For 9 crystals that contain gallium, the band gaps given here were computed with HSE06@PBE, using GPAW. Before these calculations, each structure was relaxed with r2SCAN. The mean atomic mass needs no calculation of this kind, since it is fixed by the formula of each crystal.

```
crystal         structure  mean atomic mass (u)  band gap (eV)
AlGa2InAs4             Cm                  72.6           1.16
AlGaIn4N6              P3                  53.3           1.42
YGaN2               P-4m2                  46.7           1.54
Ga7Te10               R32                 103.8           1.60
AlGaIn2P4              Cm                  56.3           2.00
Al3Ga2P5               Cm                  37.5           2.28
Mg4Ga2Ag2Se3S5         P1                  53.1           2.97
Zn2Al3GaO8             Cm                  29.2           4.28
YGaO3                C2/m                  41.3           5.06
```

The mean atomic mass and the band gap largely move against each other, and a smaller band gap is found mostly among the crystals whose mean atomic mass is higher. Compare Ga7Te10 with AlGaIn4N6. The former has the higher mean atomic mass, 103.8 u against 53.3 u, but its band gap is larger, 1.60 eV against 1.42 eV. Taking only the 3 crystals that contain indium, the band gap averages 1.53 eV, whereas the others average 2.96 eV. The largest band gap in the set belongs to YGaO3 (5.06 eV), and the smallest belongs to AlGa2InAs4 (1.16 eV).